### Table of formation energy, density and mean nearest-neighbour distance, crystals of space group Amm2

For 12 crystals of space group Amm2, formation energy, density and mean nearest-neighbour distance were computed. The method was r2SCAN, and the program was the unnamed code. The table shows the results. No calculation is needed for the mean atomic mass. The formula gives it.

```
crystal       formation energy (eV/atom)  mean atomic mass (u)  density (g/cm³)  mean nearest-neighbour distance (Å)
W4Si7Ge                           -0.245                 83.72            10.21                               2.5924
Mo6BC3                             0.105                 62.25             9.31                               2.2640
Ta5Nb3N8                          -1.273                 80.97            12.66                               2.2024
In4SbAs3                          -0.328                100.73             5.54                               2.6687
PbP2H5CI3                         -0.069                 55.57             3.63                               1.8925
Ti3WGe8                           -0.070                 75.71             7.75                               2.5812
HfNb3CN3                          -1.246                 63.91             9.50                               2.1916
Ba4Bi2PN                          -0.790                126.53             5.86                               3.0055
WMoSi2Ge2                         -0.162                 80.20             9.37                               2.6212
TaWSi2Ge2                         -0.149                 94.37            10.63                               2.6689
Ba2Sr2RuMoO8                      -2.570                 55.35             6.29                               2.1608
Sr5CaGeSnO2                       -1.656                 70.15             4.53                               2.6774
```

Where the mean atomic mass is higher, the mean nearest-neighbour distance is mostly larger too. W4Si7Ge and Sr5CaGeSnO2 break the trend. The mean atomic mass is higher for W4Si7Ge (83.72 u) than for Sr5CaGeSnO2 (70.15 u). The mean nearest-neighbour distance is smaller for W4Si7Ge (2.5924 Å) than for Sr5CaGeSnO2 (2.6774 Å). Ba4Bi2PN has the largest mean nearest-neighbour distance in the table, 3.0055 Å. The smallest mean nearest-neighbour distance belongs to PbP2H5CI3, with 1.8925 Å.